For 10 crystals of space group P6mm, the table gives the lattice parameter a and Young's modulus as calculated with PET-OMat-S in UPET 0.3.1.

| crystal | a (Å) | Young's modulus (GPa) |
|---|---|---|
| Sr2Zn5Ag5 | 5.728 | 65 |
| YHf3Mn3Ge6 | 5.642 | 141 |
| YTa3Mn3Ge6 | 5.469 | 197 |
| Ni2HgSn | 5.264 | 103 |
| YV3Mn3Ge6 | 5.214 | 237 |
| ZrCo6SiGe5 | 5.026 | 247 |
| HfCo6SiGe5 | 5.013 | 247 |
| TiCo6Si3Ge3 | 4.939 | 275 |
| VCo6Si3Ge3 | 4.930 | 266 |
| ZrCo6Si5Ge | 4.928 | 300 |

- The table places Sr2Zn5Ag5 at one end of the lattice parameter a range, with 5.728 Å, and ZrCo6Si5Ge at the other, with 4.928 Å.
- The table shows a tendency for Young's modulus to fall where lattice parameter a rises.
- One departure is seen for YHf3Mn3Ge6, whose lattice parameter a of 5.642 Å is larger than the 5.264 Å of Ni2HgSn, while its Young's modulus of 141 GPa is higher than the 103 GPa of Ni2HgSn.